Using the unnamed code, we computed the maximum gap near the Fermi level and maximum atomic spin moment of 9 nitrogen-doped crystals that contain oxygen at the HSE06 level. The results are listed in the table. The crystal structures used in these calculations had been relaxed beforehand with PBEsol.

| crystal | crystal structure | defect | max. gap near the Fermi level (eV) | max. spin moment of an atom (μB) |
|---|---|---|---|---|
| GaCuO2 | P6_3/mmc | N-doped, cell of 32 atoms | 1.5 | 0.30 |
| ScInCu2O4 | C2/m | N-doped, −0.75% biaxial strain in the (001) plane, cell of 32 atoms | 1.8 | 0.42 |
| MgZnO2 | P4/mmm | N-doped, cell of 32 atoms | 1.9 | 0.43 |
| ScIn2Cu3O6 | C2/m | N-doped, cell of 36 atoms | 1.8 | 0.44 |
| MgZn6CdO8 | Cm | N-doped, cell of 32 atoms | 1.5 | 0.50 |
| LuScSi2O7 | C2 | N-doped, cell of 33 atoms | 3.3 | 0.52 |
| Ca3SiO5 | R3m | N-doped, cell of 27 atoms | 4.2 | 0.55 |
| La5YO9 | Cm | N-doped, cell of 30 atoms | 2.5 | 0.70 |
| BaTaAlPbO6 | F-43m | N-doped, cell of 30 atoms | 2.5 | 0.72 |

The maximum gap near the Fermi level and the maximum atomic spin moment are positively correlated: where the maximum gap near the Fermi level is larger, the maximum atomic spin moment is usually larger too. Comparing N-doped ScInCu2O4 and N-doped MgZn6CdO8 shows a deviation from this behaviour, since N-doped ScInCu2O4 combines a larger maximum gap near the Fermi level (1.8 eV against 1.5 eV) with a maximum atomic spin moment that is smaller (0.42 μB against 0.50 μB).